Using r2SCAN in VASP 6.6.1, we calculated the minimum direct gap and effective electron mass of 7 crystals that contain tin, and the results are listed below. The geometries come from an earlier relaxation with PBE+D3(BJ). For mean atomic mass, the formula is all that is needed, so this column is not a calculated property.

| crystal | structure | minimum direct gap (eV) | electron mass (mₑ) | mean atomic mass (u) |
|---|---|---|---|---|
| MoSnTeO8 | P3m1 | 2.1 | 0.51 | 42.75 |
| MgCdSnO3 | P4mm | 1.4 | 0.38 | 50.57 |
| ZnSnO2 | P4mm | 2.1 | 0.53 | 54.02 |
| CdSnO2 | P2_1/m | 1.2 | 0.41 | 65.78 |
| GeSnSe2S2 | Pm | 0.6 | 0.42 | 68.90 |
| PtSnSe2S2 | P2/m | 0.8 | 0.66 | 89.31 |
| SnSe2 | CdI2 type | 1.2 | 0.27 | 92.22 |

The table spans effective electron mass values from 0.27 mₑ for SnSe2 up to 0.66 mₑ for PtSnSe2S2. Knowing the mean atomic mass of a crystal in this set tells you little about its effective electron mass.